7 crystals of space group Pmmm that contain bromine listed. Their band gap, lattice parameter c and mean nearest-neighbour distance were calculated with r2SCAN, run in GPAW 26.7.0.

<table>
<tr><th>crystal</th><th>band gap (eV)</th><th>c (Å)</th><th>mean nearest-neighbour distance (Å)</th></tr>
<tr><td>ZnCd2Br4F2</td><td>2.38</td><td>8.2906</td><td>2.3343</td></tr>
<tr><td>CsGeI2Br</td><td>1.76</td><td>8.1544</td><td>3.1190</td></tr>
<tr><td>CsSnIBrCl</td><td>0.46</td><td>6.2682</td><td>3.1336</td></tr>
<tr><td>TlPbI2Br</td><td>1.24</td><td>8.4823</td><td>3.2605</td></tr>
<tr><td>CsSnI2Br</td><td>1.81</td><td>8.4074</td><td>3.2678</td></tr>
<tr><td>RbPbI2Br</td><td>2.56</td><td>8.4726</td><td>3.3001</td></tr>
<tr><td>CsPbI2Br</td><td>2.64</td><td>8.4853</td><td>3.3185</td></tr>
</table>

Lattice parameter c runs from 6.2682 Å for CsSnIBrCl up to 8.4853 Å for CsPbI2Br. Mean nearest-neighbour distance and lattice parameter c tend to rise together here. There are exceptions. Compare CsSnIBrCl and ZnCd2Br4F2. CsSnIBrCl has the larger mean nearest-neighbour distance, 3.1336 Å against 2.3343 Å. But its lattice parameter c is smaller, 6.2682 Å against 8.2906 Å. Lattice parameter c along one group of the periodic table: CsGeI2Br 8.1544 Å, CsSnI2Br 8.4074 Å, CsPbI2Br 8.4853 Å. Steady rise. Mean lattice parameter c for the 3 crystals that contain lead: 8.4801 Å. For the rest: 7.7802 Å. CsGeI2Br and CsSnIBrCl have nearly the same mean nearest-neighbour distance (3.1190 Å and 3.1336 Å). Their lattice parameters c differ clearly: 8.1544 Å and 6.2682 Å. The calculations say nothing about whether each crystal can be made. Some of them exist only on paper.